### Results on Poisson's ratio and lattice parameter c for crystals of space group R-3c that contain oxygen

Calculations with SevenNet-l3i5 in SevenNet 0.13.0 have now been completed for 12 crystals of space group R-3c that contain oxygen, and the table presents the resulting Poisson's ratio and lattice parameter c.

```
crystal	Poisson's ratio	c (Å)
Co2O3	0.440	13.06
NbCuO3	0.384	14.41
Sr3LiNbO6	0.284	11.31
Sr3LiTaO6	0.280	11.29
Zr3O2	0.371	15.68
CuBiO3	0.331	15.56
ScInO3	0.326	14.23
In2O3	0.330	14.79
Ca4ZrO6	0.303	11.56
Ga2O3	0.319	13.62
AlInO3	0.341	12.99
Sr3LiSbO6	0.279	11.34
```

At the upper end of the range, Co2O3 reaches a Poisson's ratio of 0.440. At the lower end stands Sr3LiSbO6, with 0.279. The table shows a tendency for Poisson's ratio and lattice parameter c to increase together, though not without exceptions. One departure from the trend concerns Co2O3 and CuBiO3. With a Poisson's ratio of 0.440, Co2O3 lies above CuBiO3 at 0.331, but its lattice parameter c, 13.06 Å, is smaller than that of CuBiO3, 15.56 Å. A further exception is found for AlInO3 and ScInO3. The Poisson's ratio of AlInO3 is higher (0.341 against 0.326), yet its lattice parameter c is smaller than that of ScInO3 (12.99 Å against 14.23 Å).